PBE calculations in the unnamed plane-wave code gave the formation energy, effective electron mass and volume per atom listed here for 11 crystals of space group Fmm2. The mean atomic mass is not a calculated result but follows from the formula. With PBE, volumes usually come out slightly above measured ones, densities slightly below.

```
crystal       formation energy (eV/atom)  electron mass (mₑ)  mean atomic mass (u)  volume per atom (Å³)
Cs2HgPdI3Cl3                       -1.06               1.133                 106.0                  39.3
Rb2SnBr3Cl3                        -1.42               0.472                  70.6                  34.5
Cs2SnI3Br2Cl                       -1.23               0.362                 106.7                  43.9
Cs2SnI3Cl3                         -1.30               0.428                  96.8                  42.6
YScAl2In4N8                        -0.43               0.107                  47.4                  12.0
Zn3CdTe2Se2                        -0.55               0.070                  90.2                  27.9
Cs2SnI3Br3                         -1.20               0.350                 111.7                  44.5
Cs2HgPdI5Cl                        -0.97               0.575                 124.3                  42.9
Na3PSe2S2                          -0.83               0.653                  40.3                  23.7
K3PSe2S2                           -0.93               0.913                  46.3                  30.7
ZnCd3Te2Se2                        -0.54               0.052                 102.0                  31.1
```

Cs2SnI3Br3 has the largest volume per atom in the table, 44.5 Å³, and YScAl2In4N8 the smallest, 12.0 Å³. The mean atomic mass mostly rises with the volume per atom: a larger volume per atom tends to come with a higher mean atomic mass.

Rb2SnBr3Cl3 goes against this: its volume per atom is larger than that of Zn3CdTe2Se2 (34.5 Å³ against 27.9 Å³), yet its mean atomic mass is lower (70.6 u against 90.2 u). Similar in volume per atom, at 30.7 Å³ and 31.1 Å³, K3PSe2S2 and ZnCd3Te2Se2 differ clearly in mean atomic mass, at 46.3 u and 102.0 u. Averaged over the 5 crystals that contain iodine, the volume per atom is 42.6 Å³, against 26.6 Å³ for the remainder.